# Minimum direct gap, density and minimum optical phonon frequency across a set of crystals that contain cadmium

For 10 crystals that contain cadmium we list here the minimum direct gap, density and minimum optical phonon frequency, which were obtained from calculations with PBE, carried out in VASP. Of the quantities in the table, only the mean atomic mass is not a calculated result, being given by the formula of each crystal.

| crystal | minimum direct gap (eV) | density (g/cm³) | min. optical phonon at Γ (cm⁻¹) | mean atomic mass (u) |
|---|---|---|---|---|
| Tl2CdSnTe4 (I-42m) | 0.6 | 6.917 | 18 | 144 |
| ZnCd2HgTe4 (P3m1) | 0.2 | 5.987 | 19 | 125 |
| Cd3HgSe2S2 (Cm) | 0.3 | 5.602 | 26 | 95 |
| Zn4CdTe4S (Imm2) | 0.9 | 5.305 | 41 | 92 |
| Be2Cd2TeSe3 (Pmm2) | 0.8 | 5.167 | 42 | 76 |
| Zn2CdHgS4 (Cm) | 0.8 | 5.110 | 31 | 72 |
| ZnCd3S4 (P-43m) | 1.2 | 4.489 | 51 | 66 |
| Li2CdSiSe4 (I-4) | 2.4 | 3.913 | 57 | 59 |
| Mg2ZnCdO4 (Amm2) | 1.5 | 4.315 | 54 | 36 |
| MgCdF4 (Cmmm) | 4.3 | 4.308 | 63 | 35 |

Of the crystals listed, MgCdF4 has the largest minimum direct gap, 4.3 eV, and ZnCd2HgTe4 the smallest, at 0.2 eV. A tendency can be seen between the two properties, in that a larger minimum direct gap usually comes with a higher minimum optical phonon frequency. A departure from this tendency is seen for Tl2CdSnTe4 and ZnCd2HgTe4. Of the two, Tl2CdSnTe4 has the larger minimum direct gap, 0.6 eV compared with 0.2 eV, whereas its minimum optical phonon frequency, 18 cm⁻¹, is lower than the 19 cm⁻¹ of ZnCd2HgTe4. Grouping the crystals shows a mean minimum direct gap of 0.4 eV for the 3 that contain mercury, set against 1.7 eV for all the others.